**Elastic constant C44, transverse speed of sound and Young's modulus of crystals that contain iodine**

For 17 crystals that contain iodine, the table gives the elastic constant C44, transverse speed of sound and Young's modulus. These values come from calculations with PBE, carried out in GPAW 26.7.0.

| crystal | C44 (GPa) | transverse speed of sound (km/s) | Young's modulus (GPa) |
|---|---|---|---|
| Sc2PI3 (P4/mmm) | 16.1 | 2.4 | 68 |
| Li3SI (R3) | 16.3 | 2.4 | 40 |
| Na3ICl2 (P-3m1) | 12.7 | 2.0 | 29 |
| CuI (zinc blende) | 20.7 | 1.6 | 38 |
| CuI (wurtzite) | 11.8 | 1.6 | 38 |
| K4I3Cl (Pm-3m) | 4.2 | 1.5 | 16 |
| Ag4I3Cl (Pm-3m) | 8.9 | 1.3 | 28 |
| K2MgI4 (I4/mmm) | 3.5 | 1.3 | 14 |
| Rb3I2Br (P-3m1) | 7.8 | 1.3 | 13 |
| CsRb3I2Br2 (I4/mmm) | 3.3 | 1.2 | 13 |
| Ag3SI (R3) | 7.7 | 1.2 | 27 |
| Ag3I2Br (P-3m1) | 9.9 | 1.2 | 26 |
| RbPbI3 (cubic perovskite) | 3.0 | 1.2 | 16 |
| RbI (CsCl type) | 3.4 | 1.2 | 14 |
| InI (CsCl type) | 4.4 | 1.1 | 16 |
| TlI (CsCl type) | 4.6 | 1.0 | 18 |
| Cs2SnI6 (Fm-3m) | 4.5 | 0.9 | 9 |

The Young's modulus and the elastic constant C44 tend to move together. A higher Young's modulus usually comes with a higher elastic constant C44, but not in every case. RbPbI3 does not fit this tendency: its Young's modulus is higher than that of Cs2SnI6 (16 GPa against 9 GPa), yet its elastic constant C44 is lower (3.0 GPa against 4.5 GPa). Likewise, when we compare K4I3Cl with Rb3I2Br, K4I3Cl has the higher Young's modulus of the two, at 16 GPa versus 13 GPa, whereas its elastic constant C44, 4.2 GPa, is lower than that of Rb3I2Br, which is 7.8 GPa. If we separate out the 4 crystals that contain rubidium, their mean Young's modulus is 14 GPa, against 28 GPa for the rest.